**Results for crystals of three elements: maximum zone-centre phonon frequency without LO shift and density**

The table lists the maximum zone-centre phonon frequency without LO shift and density of 16 crystals of three elements, which we calculate with LDA in the unnamed code.

| crystal | structure | max. phonon at Γ, no LO shift (cm⁻¹) | density (g/cm³) |
|---|---|---|---|
| MoSO6 | P42_12 | 1287.29 | 3.8 |
| MoTeO6 | P4/mbm | 997.24 | 5.3 |
| YTaO4 | P2/c | 815.27 | 7.9 |
| GaAgO2 | P3m1 | 745.12 | 6.9 |
| AlGaO3 | R3c | 721.90 | 5.4 |
| Zr3GeO8 | P4/mmm | 693.36 | 6.4 |
| LaAlO3 | cubic perovskite | 690.73 | 6.8 |
| Al3BP4 | P-43m | 590.17 | 2.5 |
| YTiO3 | R3c | 582.20 | 5.4 |
| Al2SbP3 | P3m1 | 456.69 | 3.3 |
| NiRuSi2 | P2_1 | 444.45 | 7.7 |
| AgGaS2 | R3m | 383.30 | 5.6 |
| GaInP2 | P3m1 | 372.34 | 4.6 |
| Na2MgCd | P6_3/mmc | 204.83 | 2.9 |
| CoSb6Te2 | P-62m | 161.40 | 7.7 |
| Hf2InAg | P4mm | 160.97 | 12.3 |

We find no clear connection between the maximum zone-centre phonon frequency without LO shift and the density here. Averaging over the 3 crystals that contain phosphorus, we obtain a density of 3.5 g/cm³. The remaining crystals average 6.5 g/cm³. Hf2InAg gives the highest density, 12.3 g/cm³. At the other end, Al3BP4 gives 2.5 g/cm³.